Listed below are the electron affinity, ionisation energy and band gap of 17 films with (110) faces, as calculated in VASP with PBE+D3(BJ). The calculations were performed on crystal structures that had first been relaxed with PBEsol.

| crystal | crystal structure | film | electron affinity (eV) | ionisation energy (eV) | band gap (eV) |
|---|---|---|---|---|---|
| KF(110) | rock salt | 7.5 Å | 0.9 | 5.6 | 4.7 |
| CsRbCl2(110) | P4/mmm | 13.5 Å | 1.1 | 5.7 | 4.6 |
| CsI(110) | CsCl type | 12.7 Å | 1.4 | 4.9 | 3.5 |
| Na2BrCl(110) | P4/mmm | 11.5 Å | 1.9 | 6.6 | 4.7 |
| SiC(110) | zinc blende | 4.6 Å, H-capped | 2.6 | 5.2 | 2.7 |
| KNaLi2Te2(110) | Pmma | 7.0 Å | 2.6 | 4.4 | 1.8 |
| GeSn(110) | zinc blende | 4.3 Å, H-capped | 3.3 | 4.9 | 1.5 |
| ZnTe(110) | zinc blende | 19.3 Å | 3.5 | 5.1 | 1.6 |
| Cu5I2Cl3(110) | – | 9 Å, I at the surface | 3.7 | 4.6 | 0.9 |
| GaCuSe2(110) | I-42d | 7.9 Å | 4.0 | 5.1 | 1.1 |
| GaAs(110) | zinc blende | 16.0 Å | 4.0 | 4.9 | 0.9 |
| CuCl(110) | – | 9 Å, Cl at the surface | 4.0 | 5.2 | 1.2 |
| InAs(110) | – | 11 Å, As at the surface | 4.1 | 4.8 | 0.7 |
| CdSe(110) | zinc blende | 10.8 Å | 4.3 | 5.6 | 1.3 |
| Na3Ag2I5(110) | – | 11 Å, Ag at the surface | 4.4 | 6.2 | 1.8 |
| In2AsN(110) | – | 9 Å, N at the surface | 4.6 | 4.8 | 0.2 |
| Sn2SeS3(110) | Imm2 | 10.5 Å | 5.1 | 5.8 | 0.7 |

A mean band gap of 0.6 eV is found for the 3 crystals that contain arsenic, compared with 2.3 eV for the rest of the table. On the whole, the electron affinity is smaller where the band gap is larger. The tendency does not hold for Na3Ag2I5(110) and Cu5I2Cl3(110). The band gap is 1.8 eV for Na3Ag2I5(110) and 0.9 eV for Cu5I2Cl3(110), but the electron affinity of Na3Ag2I5(110), 4.4 eV, is larger than the 3.7 eV of Cu5I2Cl3(110).